Computed maximum shift of a host atom and density of states near the Fermi level for point defects in crystals that contain nitrogen

For 9 point defects in crystals that contain nitrogen, the maximum shift of a host atom and density of states near the Fermi level given in the table were obtained from LDA calculations performed with Quantum ESPRESSO 7.5.

```
crystal,crystal structure,defect,max. shift of a host atom (Å),DOS within 0.4 eV of the Fermi level (states/eV per atom)
TiN,I4/mmm,"N interstitial, −4.5% biaxial strain in the (001) plane, cell of 33 atoms",0.62,0.33
Al2Ga2PN3,Pmm2,"Al vacancy (next to 2 N), cell of 31 atoms",0.50,0.12
MoN,P6_3/mmc,"N interstitial, cell of 33 atoms",0.48,0.37
MgGePb2N4,I-4,"Ge vacancy, cell of 31 atoms",0.33,0.23
Ti2CN,R-3m,"O interstitial, cell of 29 atoms",0.22,0.30
ZrTiN2,R-3m,"Ti vacancy, cell of 31 atoms",0.10,0.30
Ti3WN4,P-3m1,"N vacancy (next to 6 Ti), cell of 31 atoms",0.05,0.46
TaMoN2,P-3m1,"Ta-on-Mo antisite, cell of 36 atoms",0.03,0.35
HfTaNb2N4,Pmm2,"Nb-on-Hf antisite, cell of 32 atoms",0.02,0.27
```

Within this table, the maximum shift of a host atom and the density of states near the Fermi level show no clear relation to each other. The highest density of states near the Fermi level in the table is found for the N vacancy in Ti3WN4, at 0.46 states/eV per atom, and the lowest for the Al vacancy in Al2Ga2PN3, at 0.12 states/eV per atom.